Computed minimum direct gaps across crystals that contain tantalum

Calculated with HSE06@PBE in GPAW, the minimum direct gaps of 20 crystals that contain tantalum are collected in the table below. All calculations use structures previously relaxed with PBEsol. The mean atomic mass column is derived from each formula rather than computed.

```
crystal,minimum direct gap (eV),mean atomic mass (u)
K4TaInCl12 (R-3m),3.259,48.75
Sr2TaAlO6 (I4/m),5.519,47.92
Ba3SrTaNbS9 (P3m1),1.526,70.80
Li16TaNbP8O (R3),2.604,24.03
SrHfTa2O8 (Cm),5.372,63.00
SrTaSbO6 (F-43m),4.931,54.04
TaAlO4 (P2/c),5.767,45.32
Ba2LaTaO6 (R-3),5.668,69.05
RbLiTa2O6 (Pmm2),4.160,55.03
RbLiTaNbO6 (R3m),4.253,46.23
TaNbAg2O6 (Amm2),3.327,58.56
LaYTaNbO8 (P2),5.719,52.47
Sr2TaAlS6 (C2/m),1.713,57.55
TaBiO4 (P-4m2),2.670,75.65
NaLiTa2O6 (P4/mmm),4.149,48.78
NaTaO3 (R-3),6.662,50.39
Ba3CaTa2O9 (P-3m1),5.267,63.86
TaSbO5 (Amm2),3.585,54.67
LuTaO4 (P2/c),6.337,69.99
NaTaO3 (Pnma),4.514,50.39
```

In this table, the mean atomic mass and the minimum direct gap show no clear relation.